**Computed band gap and density for a set of crystals that contain gallium**

For 9 crystals that contain gallium, the band gap and density listed here were calculated with PBEsol+D3, using GPAW 26.7.0. Only the mean atomic mass was not calculated, since it follows directly from the formula.

```
crystal                    mean atomic mass (u)  band gap (eV)  density (g/cm³)
GaAs (rock salt)                             72          0.000             6.51
CeGaO3 (cubic perovskite)                    52          0.000             7.42
GaS (NiAs type)                              51          0.000             4.91
Ga2SbP (P-4m2)                               73          0.193             5.07
GaSe (P6_3/mmc)                              74          0.823             5.19
Ga3AsP2 (Cm)                                 58          1.016             4.55
Al2GaAs2P (P3m1)                             51          1.200             3.86
GaS (R-3m)                                   51          1.364             4.02
AlGaCl6 (C2)                                 39          3.611             2.97
```

Broadly, the density and the band gap move in opposite directions, with some exceptions. For GaSe, the density of 5.19 g/cm³ exceeds the 4.91 g/cm³ of GaS (NiAs type), yet its band gap is larger, 0.823 eV against 0.000 eV, contrary to the trend.